Basal-plane Drude plasma energy and density of crystals of space group P4/mmm that contain molybdenum

Each of the 9 crystals of space group P4/mmm that contain molybdenum in the table was calculated with PBE in VASP, and the columns give the basal-plane Drude plasma energy and density that came out.

<table>
<tr><th>crystal</th><th>basal-plane Drude plasma energy (eV)</th><th>density (g/cm³)</th></tr>
<tr><td>NbMo</td><td>8.00</td><td>9.1</td></tr>
<tr><td>TiTaMo2</td><td>7.51</td><td>10.7</td></tr>
<tr><td>NiMo</td><td>7.17</td><td>9.7</td></tr>
<tr><td>TiMo</td><td>6.99</td><td>7.3</td></tr>
<tr><td>AlCuMo2</td><td>6.45</td><td>8.0</td></tr>
<tr><td>FeMo</td><td>5.01</td><td>9.2</td></tr>
<tr><td>AlCo2Mo</td><td>4.69</td><td>8.2</td></tr>
<tr><td>Al2Mo</td><td>3.87</td><td>4.3</td></tr>
<tr><td>TiAl2Mo</td><td>3.72</td><td>5.2</td></tr>
</table>

A higher basal-plane Drude plasma energy is usually found in the crystals with a higher density, although not in every case. An example that breaks the trend is NiMo, which has a higher density than NbMo (9.7 g/cm³ and 9.1 g/cm³) but a basal-plane Drude plasma energy that is lower (7.17 eV and 8.00 eV). Sorted from the highest basal-plane Drude plasma energy to the lowest basal-plane Drude plasma energy, the list starts with NbMo at 8.00 eV and ends with TiAl2Mo at 3.72 eV.